**Results for point defects in crystals that contain nickel: distance to the site's neighbours and change in volume per atom**

Calculated with PET-MAD-S 1.6 in UPET 0.3.1, the distance to the site's neighbours and change in volume per atom of 10 point defects in crystals that contain nickel are collected in the table below.

```
crystal   crystal structure                      defect  mean distance to neighbours (Å)  change in volume (%)
In3Ni2                P-3m1  Cd-doped, cell of 30 atoms                           2.6800                   0.0
NiPtSiGe             Pmn2_1  Ag-doped, cell of 32 atoms                           2.6670                   0.7
V3Ni                  Pm-3n  Mo-doped, cell of 32 atoms                           2.7199                   0.7
TiInNi2             Heusler                    12.5% Hf                           2.6820                   1.1
Al4Ni3Pt               Cmmm  Ir-doped, cell of 32 atoms                           2.7195                  -0.4
Be4NiSi               F-43m  As-doped, cell of 48 atoms                           2.5520                   1.6
InNi              CsCl type  Cd-doped, cell of 32 atoms                           2.7229                  -0.2
Hf6NiSb2              P-62m  In-doped, cell of 27 atoms                           2.9897                   0.1
Ni3Sn              P6_3/mmc  Pb-doped, cell of 24 atoms                           2.6754                   1.3
CoNiGe2              Pmc2_1                      25% Li                           2.6040                   2.1
```

Change in volume per atom and distance to the site's neighbours tend to move in opposite directions here: a larger distance to the site's neighbours mostly comes with a smaller change in volume per atom. One exception is In-doped Hf6NiSb2: its distance to the site's neighbours is larger than that of Ir-doped Al4Ni3Pt (2.9897 Å against 2.7195 Å), yet its change in volume per atom is larger (0.1 % against -0.4 %). The largest distance to the site's neighbours in the table belongs to In-doped Hf6NiSb2 (2.9897 Å), the smallest to As-doped Be4NiSi (2.5520 Å). For Mo-doped V3Ni, distance to the site's neighbours is 2.7199 Å and change in volume per atom is 0.7 %. For Ir-doped Al4Ni3Pt, distance to the site's neighbours is nearly the same at 2.7195 Å, while change in volume per atom is clearly different at -0.4 %.